This section turns to 13 indium vacancies, whose defect formation energy and density of states near the Fermi level were computed with PBEsol as implemented in the unnamed plane-wave code and are listed in the table that follows.

```
crystal         crystal structure                                                 defect  defect formation energy (eV)  DOS within 0.4 eV of the Fermi level (states/eV per atom)
In5CuSe8                    F-43m             In vacancy (4-fold site), cell of 27 atoms                          2.85                                                      0.563
ScInCu                   P6_3/mmc                           In vacancy, cell of 35 atoms                          2.32                                                      0.691
GaIn2Sb3                     P3m1             In vacancy (site 1 of 2), cell of 23 atoms                          2.06                                                      0.350
In7Sb2As5                    Immm             In vacancy (site 2 of 4), cell of 27 atoms                          1.76                                                      0.562
Ba4Mg2In2Si3Ge               Fmm2                           In vacancy, cell of 23 atoms                          1.59                                                      0.509
In2Ru                        Fddd                           In vacancy, cell of 23 atoms                          1.55                                                      0.757
In4BSb3As2                    R3m   In vacancy (next to 1 As and 3 Sb), cell of 29 atoms                          1.10                                                      0.234
InAg6Sn                    P4/mmm                           In vacancy, cell of 31 atoms                          1.10                                                      0.314
LiLaIn6                    P4/mmm   In vacancy (next to 8 In and 4 La), cell of 31 atoms                          0.89                                                      0.480
In3Cu8Sn                      R3m  In vacancy (next to 12 Cu and 4 In), cell of 35 atoms                          0.73                                                      0.304
InCu3O2                      R-3m                           In vacancy, cell of 23 atoms                          0.63                                                      0.167
Al3In                      I4/mmm                           In vacancy, cell of 35 atoms                          0.45                                                      0.450
InBP2                         R3m                           In vacancy, cell of 27 atoms                         -0.24                                                      0.174
```

Of all the crystals listed, the In vacancy in In5CuSe8 shows the highest defect formation energy (2.85 eV), while the lowest defect formation energy belongs to the In vacancy in InBP2 (-0.24 eV). On the whole, crystals with a higher defect formation energy also tend to have a higher density of states near the Fermi level, although the tendency is not without exceptions. An exception can be seen in the In vacancy in In4BSb3As2 compared with the In vacancy in Al3In, since the In vacancy in In4BSb3As2 has a higher defect formation energy (1.10 eV as opposed to 0.45 eV) but a lower density of states near the Fermi level (0.234 states/eV per atom as opposed to 0.450 states/eV per atom).

The defects considered here are neutral, and their energies refer to atoms exchanged with the pure elements.